The values in the table below are the band gap, density and volume per atom of 6 crystals of three elements, calculated with PBEsol using the unnamed plane-wave code.

\begin{tabular}{lrrrr}
\hline
crystal & structure & band gap (eV) & density (g/cm³) & volume per atom (Å³) \\
\hline
SnPb6Se7 & R-3m & 0.000 & 8.1 & 28.092 \\
CoCu2Pt2 & R3m & 0.000 & 14.8 & 12.938 \\
CoNiSn2 & P4/mmm & 0.000 & 9.7 & 15.178 \\
AlGa3Sb4 & Cm & 0.230 & 5.2 & 28.666 \\
ScInN2 & P4/nmm & 0.406 & 6.6 & 11.871 \\
Na2TeO3 & Pma2 & 2.481 & 3.9 & 15.779 \\
\hline
\end{tabular}

The band gap and the density broadly run against each other here, so that a larger band gap usually comes with a lower density. Not every pair fits, though. ScInN2 has a band gap of 0.406 eV and AlGa3Sb4 one of 0.230 eV, so ScInN2 is the one with the larger band gap, and still its density of 6.6 g/cm³ is higher than the 5.2 g/cm³ of AlGa3Sb4.

Keep in mind that PBEsol usually gives band gaps smaller than those measured.